The table below lists the elastic constant C12, formation energy and Young's modulus of 13 crystals of space group R3m, calculated with PET-OMAD-S in UPET.

```
crystal         C12 (GPa)  formation energy (eV/atom)  Young's modulus (GPa)
In3BP4                 57                      0.0541                     76
Zn3Cd2TeS4             46                     -0.6116                     54
ZrMoCN                169                     -0.8455                    367
Ga4BAs5                46                     -0.1340                    106
Al4In3Sb4As3           33                     -0.1602                     65
Mg2Sn2As3              34                     -0.2293                     48
YSc2GaN4              127                     -1.5054                    234
CdSnSb2                39                      0.0390                     38
CdSnAsP                53                      0.0076                     41
Ga3In4As2P5            42                     -0.2461                     86
Ga4In4Bi4Sb3As         28                      0.0040                     46
LuScBiSb               35                     -0.8014                     59
YSc2Al2N5             118                     -1.6328                    334
```

Among these crystals, ZrMoCN has the highest elastic constant C12, at 169 GPa, and Ga4In4Bi4Sb3As the lowest, at 28 GPa. A crystal with a higher Young's modulus usually also has a higher elastic constant C12, with some exceptions. The comparison of Al4In3Sb4As3 with CdSnAsP departs from the trend: the Young's modulus is 65 GPa for Al4In3Sb4As3 and 41 GPa for CdSnAsP, but the elastic constant C12 is 33 GPa and 53 GPa, so Al4In3Sb4As3 has the lower value. A mean elastic constant C12 of 138 GPa is found for the 3 crystals that contain nitrogen, compared with 41 GPa for the rest.